## Computed volume per atom, Debye temperature, Young's modulus and bulk modulus for crystals that contain selenium

Here are volume per atom, Debye temperature, Young's modulus and bulk modulus of 10 crystals that contain selenium. Every number comes from a MACE-MPA-0 calculation in MACE.

```
crystal     structure  volume per atom (Å³)  elastic Debye temperature (K)  Young's modulus (GPa)  bulk modulus (GPa)
Mg3SeO6           R-3                10.630                          662.8                    190               133.1
Cd6SeS5         P-3m1                21.320                          268.3                     78                68.4
Ge3PbTeSe3     P4/mmm                26.021                          232.3                     69                50.8
AlGaSe3            Cc                25.899                          244.9                     51                32.0
MnZnSeS            Cm                22.879                          239.7                     47                50.0
HfSn3Se8         R-3m                28.105                          183.5                     41                28.4
ZnHg3Se2S2       P3m1                27.101                          153.5                     35                43.7
InSe             Pnnm                28.756                          154.9                     29                21.3
Au2Se3           Fdd2                25.907                          129.5                     29                31.9
ZnPb2Se2S          Cm                29.059                          109.5                     17                11.7
```

The Debye temperature of Mg3SeO6 is the highest in the set (662.8 K), and that of ZnPb2Se2S is the lowest (109.5 K). Debye temperature tends to follow Young's modulus: the entries with a higher Young's modulus mostly show a higher Debye temperature. Ge3PbTeSe3 goes against this: its Young's modulus is higher than that of AlGaSe3 (69 GPa against 51 GPa), yet its Debye temperature is lower (232.3 K against 244.9 K).